# Young's modulus, mean nearest-neighbour distance and transverse speed of sound computed for crystals that contain indium

For 10 crystals that contain indium, Young's modulus, mean nearest-neighbour distance and transverse speed of sound were calculated with PBEsol using the unnamed plane-wave code and are tabulated below.

\begin{tabular}{lrrr}
\hline
crystal & Young's modulus (GPa) & mean nearest-neighbour distance (Å) & transverse speed of sound (km/s) \\
\hline
In3Au (Pmm2) & 17 & 3.13 & 0.76 \\
AlIn3Se4 (Pm-3m) & 33 & 2.87 & 1.39 \\
Ga3In5Sb8 (I-4m2) & 57 & 2.71 & 1.98 \\
InAlSb2 (R3m) & 63 & 2.70 & 2.21 \\
Ga5In3Sb8 (I-4m2) & 62 & 2.69 & 2.07 \\
AlInAs2 (I-42d) & 84 & 2.50 & 2.62 \\
Sc3In2N5 (Immm) & 304 & 2.24 & 4.51 \\
Ba2TaInO6 (P4/mmm) & 217 & 2.17 & 3.33 \\
Sc2AlIn2N5 (C2/m) & 311 & 2.17 & 4.51 \\
InCu7O4 (C2/m) & 21 & 1.88 & 1.07 \\
\hline
\end{tabular}

The highest Young's modulus belongs to Sc2AlIn2N5, at 311 GPa. The lowest Young's modulus belongs to In3Au, at 17 GPa. Young's modulus and transverse speed of sound tend to rise together.